Calculations with PBEsol in GPAW 26.7.0 give the ionisation energy and surface energy for the 15 films that contain silicon in the table below.

| crystal | crystal structure | film | ionisation energy (eV) | surface energy (J/m²) |
|---|---|---|---|---|
| HfSiO4(110) | I4_1/amd | 4.6 Å | 7.86 | 1.4 |
| TiSiO4(100) | Cmmm | 12.5 Å | 7.60 | 0.8 |
| CdSiCS(11-20) | P3m1 | 8.3 Å | 4.68 | 0.5 |
| TiSiC2(11-20) | P3m1 | 8.1 Å | 4.37 | 2.1 |
| Y2HfSiO7(010) | Cm | 9.2 Å | 5.72 | 1.2 |
| SiGeN2O(010) | Cc | 5.6 Å | 6.39 | 1.9 |
| Si7C(11-20) | P3m1 | 7.3 Å | 4.95 | 0.9 |
| ZnSiN2(11-20) | R-3m | 7.1 Å | 4.60 | 2.4 |
| MgSiP2(010) | Pna2_1 | 4.0 Å | 5.96 | 0.7 |
| Zn2SiO4(110) | I-42d | 9.9 Å | 7.72 | 1.0 |
| Ca2Si2As3Br3(010) | Cm | 4.1 Å | 5.03 | 0.3 |
| Mg2SiSnN4(100) | I-4 | 9.4 Å | 5.21 | 2.9 |
| CaMgSi(001) | Pnma | 12.4 Å | 2.64 | 1.0 |
| WSiC2(11-20) | R3m | 6.2 Å | 4.79 | 2.2 |
| SiGeO4(010) | Pc | 21.2 Å | 7.99 | 1.6 |

Of all the crystals in the table, Mg2SiSnN4(100) has the highest surface energy, 2.9 J/m², and Ca2Si2As3Br3(010) the lowest, 0.3 J/m². We find no clear connection between the surface energy and the ionisation energy of these crystals. Splitting the table in two, we find a mean surface energy of 2.4 J/m² for the 3 crystals that contain nitrogen and of 1.1 J/m² for the rest.